# Table of work function and mean nearest-neighbour distance for films that contain tin

Below are 9 films that contain tin with their work function and mean nearest-neighbour distance. All values are calculated, with r2SCAN+rVV10 in the unnamed code.

```
crystal            crystal structure                     film  work function (eV)  mean nearest-neighbour distance (Å)
La2Ni2Sn(100)                 P4/mbm                    7.5 Å               2.565                               2.5826
Th2SnSb(001)                       –  13 Å, Sn at the surface               3.923                               3.1392
SnPb2Se3(11-20)                P-3m1                    6.4 Å               4.075                               2.8879
SnPb2Te2Se(10-10)              P-3m1                    3.9 Å               4.089                               2.9161
AuPdSn8(010)                    C222                    5.8 Å               4.269                               2.7573
Cu3Sn2Bi(10-10)                    –  11 Å, Bi at the surface               4.311                               2.5597
CoSn2(101)                    I4/mcm                    6.1 Å               4.417                               2.5764
CuSn(10-10)                        –  11 Å, Sn at the surface               4.523                               2.5556
TiCu3Sn2(10-10)                    –  11 Å, Ti at the surface               4.820                               2.5065
```

In most pairs of crystals, the one with the larger mean nearest-neighbour distance has the smaller work function. I note SnPb2Te2Se(10-10) and La2Ni2Sn(100) as one departure from the rule. The mean nearest-neighbour distance of SnPb2Te2Se(10-10) (2.9161 Å) is larger than that of La2Ni2Sn(100) (2.5826 Å), and still its work function, 4.089 eV, is larger than 2.565 eV. The work function of La2Ni2Sn(100) is 2.565 eV and that of Cu3Sn2Bi(10-10) is 4.311 eV, although the mean nearest-neighbour distance of the two hardly differs (2.5826 Å and 2.5597 Å).